# Calculated elastic constant C12, elastic constant C11 and formation energy for crystals that contain bismuth

Here we compare 12 crystals that contain bismuth. We calculate their elastic constant C12, elastic constant C11 and formation energy with MACE-MPA-0+D3(BJ), using MACE.

```
crystal,C12 (GPa),C11 (GPa),formation energy (eV/atom)
GeBiTe3 (R-3),18.17,61,-0.16
SiBiTe3 (P-31m),20.38,64,-0.18
BiPTe2 (P3m1),30.86,68,0.02
Bi2TeSe (P3m1),28.31,72,-0.30
Ga2In2Bi3As (R3m),39.01,72,0.03
GaIn3Bi2As2 (P-4m2),30.20,73,-0.03
BiSb5Se6 (P3m1),29.99,73,-0.28
Bi2Se3 (R-3m),30.00,74,-0.45
ScBiSeO2 (I4mm),56.27,164,-2.10
Ba2YBiO6 (P4/mmm),95.87,197,-2.61
Pb4BiSb3O14 (R-3m),90.77,203,-1.19
Lu2GaBiO6 (P-6m2),156.37,235,-2.70
```

Of all entries, Ga2In2Bi3As shows the highest formation energy (0.03 eV/atom), while Lu2GaBiO6 shows the lowest formation energy (-2.70 eV/atom). Crystals with a higher elastic constant C11 mostly have a lower formation energy. Compare Ga2In2Bi3As and GeBiTe3. The elastic constant C11 of Ga2In2Bi3As is higher, 72 GPa against 61 GPa, but its formation energy is higher: 0.03 eV/atom against -0.16 eV/atom. On average, the formation energy is -2.15 eV/atom for the 4 crystals that contain oxygen and -0.17 eV/atom for the others.